This table collects calculated elastic constant C12, density and transverse speed of sound for 9 crystals that contain caesium, obtained with PBEsol as implemented in the unnamed plane-wave code.

| crystal | C12 (GPa) | density (g/cm³) | transverse speed of sound (km/s) |
|---|---|---|---|
| CsSnI3 (cubic perovskite) | 5 | 4.6 | 1.36 |
| Cs2TaNbO6 (P4/mmm) | 96 | 7.7 | 4.00 |
| CsIn (Fd-3m) | 9 | 5.6 | 1.38 |
| CsSnBr3 (cubic perovskite) | 7 | 4.3 | 1.49 |
| Cs2LiLaF6 (Fm-3m) | 32 | 4.9 | 1.53 |
| CsSrI3 (cubic perovskite) | 4 | 3.9 | 1.29 |
| CsCr2P2 (I4/mmm) | 28 | 4.5 | 2.37 |
| CsAgO (I4/mmm) | 17 | 5.4 | 1.29 |
| Cs2SnBr6 (Fm-3m) | 8 | 4.5 | 1.16 |

For transverse speed of sound, the extremes are Cs2TaNbO6 with 4.00 km/s and Cs2SnBr6 with 1.16 km/s. Crystals with a higher transverse speed of sound mostly have a higher elastic constant C12 as well. For CsSnBr3 and CsAgO, the tendency is reversed. Although CsSnBr3 has the higher transverse speed of sound (1.49 km/s against 1.29 km/s), its elastic constant C12 of 7 GPa is lower than that of CsAgO, 17 GPa.